For 9 crystals that contain oxygen, we calculated the formation energy and Poisson's ratio with rVV10, running the unnamed code. Here is what came out.

```
crystal,formation energy (eV/atom),Poisson's ratio
H3Se2C4NO (P-1),-0.099,0.33
PH13C16O2 (P-1),-0.200,0.33
PH2C8OF3 (P-1),-0.443,0.33
NiPtO4 (P-3m1),-0.654,0.26
CoCuH4O4 (P-1),-0.875,0.30
NiCuH4O4 (P-1),-0.886,0.29
CO2 (Pa-3),-1.447,0.31
CrW2MoO12 (Cm),-2.067,0.21
Ba2TiRuO6 (P4/mmm),-2.683,0.26
```

Where the formation energy is higher, the Poisson's ratio is usually higher too. A case that breaks the pattern is NiPtO4 next to CO2. Its formation energy is higher, -0.654 eV/atom compared with -1.447 eV/atom, and still its Poisson's ratio is lower, 0.26 compared with 0.31. Splitting the table, we find a mean Poisson's ratio of 0.33 for the 4 crystals that contain carbon and 0.26 for the others.